## Table of work function and mean nearest-neighbour distance for films with (111) faces

The table lists the work function and mean nearest-neighbour distance of 15 films with (111) faces, which we calculate with r2SCAN in GPAW.

| crystal | crystal structure | film | work function (eV) | mean nearest-neighbour distance (Å) |
|---|---|---|---|---|
| SnSb2(111) | – | 8 Å, Sb at the surface | 4.6 | 3.3433 |
| Ag(111) | – | 9 Å, Ag at the surface | 4.5 | 2.8644 |
| InAg3(111) | Cu3Au type | 4.8 Å | 4.3 | 2.9584 |
| Zr(111) | fcc | 10.3 Å | 4.3 | 3.0829 |
| ScZr2(111) | – | 8 Å, Zr at the surface | 4.2 | 3.1595 |
| Ag2Sn(111) | – | 8 Å, Ag at the surface | 4.1 | 2.9151 |
| V7W2(111) | – | 8 Å, W at the surface | 4.1 | 2.4674 |
| Al(111) | fcc | 9.2 Å | 4.1 | 2.8247 |
| YIn3(111) | Cu3Au type | 7.9 Å | 4.0 | 3.1844 |
| Sn(111) | – | 8 Å, Sn at the surface | 3.8 | 3.1967 |
| AlIn(111) | – | 9 Å, In at the surface | 3.8 | 2.8247 |
| Sc(111) | – | 8 Å, Sc at the surface | 3.7 | 3.2535 |
| Ge(111) | Pm-3m | 4.6 Å | 3.7 | 2.5566 |
| Ta2V7(111) | – | 8 Å, Ta at the surface | 3.2 | 2.5360 |
| Ba(111) | fcc | 10.7 Å | 2.3 | 4.4743 |

Ba(111) has the largest mean nearest-neighbour distance in the table, 4.4743 Å, and V7W2(111) has the smallest mean nearest-neighbour distance, 2.4674 Å. Sorting by work function leaves the mean nearest-neighbour distance without a clear pattern.